This page collects the calculated density and mean nearest-neighbour distance of 8 crystals of space group P-3m1, obtained with PET-MAD-S 1.6 in UPET. The mean atomic mass column is derived from the formula, not computed.

| crystal | density (g/cm³) | mean nearest-neighbour distance (Å) | mean atomic mass (u) |
|---|---|---|---|
| YAl5N6 | 4.593 | 2.08 | 25.7 |
| Al2CuAg | 5.420 | 2.49 | 56.3 |
| Y2InN3 | 6.633 | 2.40 | 55.8 |
| MgCd2O3 | 6.976 | 2.25 | 49.5 |
| ZrHf2O6 | 9.287 | 2.19 | 60.5 |
| WMoB4 | 9.786 | 1.94 | 53.8 |
| Ta3SiB2 | 12.079 | 2.32 | 98.8 |
| In3Pt2 | 12.127 | 2.73 | 146.9 |

At 12.127 g/cm³, the density of In3Pt2 is the highest in the table. At 4.593 g/cm³, that of YAl5N6 is the lowest. A higher mean atomic mass tends to go with a higher density. Al2CuAg goes against this: its mean atomic mass is higher than that of MgCd2O3 (56.3 u against 49.5 u), yet its density is lower (5.420 g/cm³ against 6.976 g/cm³). More room per atom (17.3 Å³ for Al2CuAg, 11.8 Å³ for MgCd2O3) explains why Al2CuAg is less dense than MgCd2O3 even though its atoms are heavier on average.